We calculate the volume per atom, formation energy and density of 18 crystals that contain titanium with rev-vdW-DF2 in CP2K and collect the values in the table below. Unlike the other columns, the mean atomic mass follows directly from the formula.

```
crystal	structure	volume per atom (Å³)	mean atomic mass (u)	formation energy (eV/atom)	density (g/cm³)
TiTaW2	Cmm2	16.500	149.12	0.0043	15.0
TiAg	P4/nmm	16.960	77.87	-0.0448	7.6
ZrHfTi2Ge4	Pmm2	17.870	82.00	-0.4942	7.6
TiW2MoSe8	Pmm2	21.298	95.27	-0.6577	7.4
TiNbN2	R-3m	10.177	42.20	-1.6031	6.9
TiWTe2S2	P3m1	22.532	91.84	-0.7478	6.8
ZrHfTiSe6	R3	24.340	87.93	-1.2943	6.0
Hf3TiS8	P-3m1	20.771	69.98	-1.7400	5.6
ZrTi2Te2Se4	C2/m	25.206	84.23	-1.0925	5.5
Ti3Nb3Al2C4	P-3m1	13.105	43.69	-0.7655	5.5
TiMoSi4	F222	13.929	42.69	-0.4374	5.1
Ti3C2	P-3m1	11.942	33.52	-0.8367	4.7
TiSnSe2S2	Pm	23.496	64.77	-0.7662	4.6
HfTi3S8	P-3m1	19.343	48.21	-1.6143	4.1
TiMoS4	P-6m2	18.318	45.34	-1.2380	4.1
TiH	P4_2/mmc	9.884	24.44	-0.3846	4.1
Ti3SnS8	P-4m2	19.486	43.23	-0.9579	3.7
TiSiC2	R3m	11.784	24.99	-0.1479	3.5
```

Crystals with a higher mean atomic mass mostly have a larger volume per atom as well. Compare TiTaW2 with TiSnSe2S2: TiTaW2 has the higher mean atomic mass (149.12 u versus 64.77 u) but the smaller volume per atom (16.500 Å³ versus 23.496 Å³).